This entry records the layer spacing, electron affinity and band gap of 6 sheets that contain iodine. The values came from LDA calculations run in SIESTA 5.4.2.

| crystal | form | layer spacing (Å) | electron affinity (eV) | band gap (eV) |
|---|---|---|---|---|
| MgI2 | 3 layers | 6.699 | 2.948 | 3.49 |
| PbI2 | parallel, I over a deeper I | 6.796 | 3.762 | 2.33 |
| CdI2 | parallel, I over I | 7.500 | 3.989 | 2.32 |
| YIO | 2 layers | 8.960 | 3.044 | 3.34 |
| ZrIN | 2 layers | 9.158 | 4.658 | 1.10 |
| HfIN | 2 layers | 10.318 | 4.296 | 0.73 |

Of the crystals in the table, HfIN had the largest layer spacing (10.318 Å) and MgI2 the smallest layer spacing (6.699 Å). In most cases, a crystal with a larger layer spacing showed a smaller band gap. Against this tendency, the band gap of YIO (3.34 eV) was larger than that of PbI2 (2.33 eV), even though YIO had the larger layer spacing (8.960 Å against 6.796 Å).